## Calculated volume per atom, density and formation energy for crystals of space group Pmmm

Calculated quantities: volume per atom, density and formation energy. Set: 9 crystals of space group Pmmm. Method: r2SCAN. Program: VASP.

```
crystal,volume per atom (Å³),density (g/cm³),formation energy (eV/atom)
Na3InSe2,31.4,3.0,-0.7471
Ti3Al5,15.8,3.7,-0.4589
YAl3N4,10.1,4.7,-1.3293
Y3ScAl2N6,12.4,5.0,-1.5093
HfTi5Si6,14.9,5.4,-0.4990
Y3ScGa2N6,12.8,5.8,-1.2362
Y3ScIn2N6,13.6,6.4,-1.3167
ZrHf3C3O,12.4,11.4,-1.6228
Ta2Ni5Pd5,13.5,12.2,-0.2403
```

Of all entries, Na3InSe2 has the largest volume per atom, 31.4 Å³, and YAl3N4 the smallest, 10.1 Å³. In general, where the formation energy is higher, the volume per atom is larger too.

Compare Ta2Ni5Pd5 (formation energy -0.2403 eV/atom, volume per atom 13.5 Å³) with Na3InSe2 (formation energy -0.7471 eV/atom, volume per atom 31.4 Å³). Here the crystal with the higher formation energy has the smaller volume per atom. Splitting the table into the 4 crystals that contain yttrium and the remainder gives mean volumes per atom of 12.2 Å³ and 17.6 Å³, respectively. The volume per atom rises step by step along Y3ScAl2N6 12.4 Å³, Y3ScGa2N6 12.8 Å³, Y3ScIn2N6 13.6 Å³, where only one element changes, each time to the element below it in the same group.